Below, 8 crystals of four elements are listed together with their density and mean nearest-neighbour distance, which were obtained from LDA calculations in VASP. The mean atomic mass in the table is not a result of the calculations but follows from the formula. It should be kept in mind that the possibility of making all of these crystals is not shown by such calculations. Some of them exist only on paper.

```
crystal,structure,density (g/cm³),mean atomic mass (u),mean nearest-neighbour distance (Å)
AgAu3PtIr,P4mm,19.023,181.0,2.744
Co3PtSi2Ge2,Pm,9.353,71.7,2.303
Al8Co6CuPt,Pmmm,7.419,51.8,2.445
Ba4HfSnO8,C2/m,7.217,69.6,2.218
GaFeAg2Te4,I-4,6.404,106.5,2.546
Zn4CdTe3Se2,Cm,5.846,91.5,2.521
Zr2TiGeO8,Pmm2,5.827,35.9,1.934
SnGeSiC,P3m1,5.526,57.9,2.183
```

Crystals with a higher mean atomic mass tend to have a larger mean nearest-neighbour distance as well. One exception is given by Ba4HfSnO8, whose mean atomic mass (69.6 u) is higher than that of Al8Co6CuPt (51.8 u) while its mean nearest-neighbour distance (2.218 Å) is smaller than that of Al8Co6CuPt (2.445 Å).